## Calculated elastic constant C12 and Debye temperature of crystals that contain manganese

For 19 crystals that contain manganese, the elastic constant C12 and Debye temperature were calculated with PET-OMat-S using UPET 0.3.1 and are given below.

```
crystal        structure  C12 (GPa)  elastic Debye temperature (K)
Mn2PdRh           P4/mmm        104                            366
MnCo2        cubic Laves        137                            373
MnCo2Ni4Pd         P-4m2        134                            434
Mn2Cr2C           P4/mmm         78                            640
MnZnGe            P4/nmm         93                            358
MnGa2Ir           P4/mmm         60                            292
YMnC              P4/nmm        104                            414
MnGa2Fe           P4/mmm         25                            347
MnFe4Ni3Pt2         P4mm         53                            400
Mn2Co2N           P4/mmm         64                            458
Ba2MnWO6           Fm-3m         88                            403
MnFeCoNi            P4mm        -70                            493
Mn5Co4Pd          P4/mmm        126                            444
MnCd4Te4Se           R3m         29                            164
MnCoPd3Pt3         P-4m2        145                            293
TiMnP2             P-3m1         60                            570
Mn3Cd2Ni3C2         P4mm         91                            403
MnCo6              P-3m1         36                            496
Mn2NiO3            P-3m1        109                            552
```

- With 145 GPa, the elastic constant C12 of MnCoPd3Pt3 is the highest in the table. That of MnFeCoNi, -70 GPa, is the lowest.
- No clear relation between the elastic constant C12 and the Debye temperature is apparent in this table.
- For the 3 crystals that contain iron, the mean elastic constant C12 amounts to 3 GPa. For all others it is 91 GPa.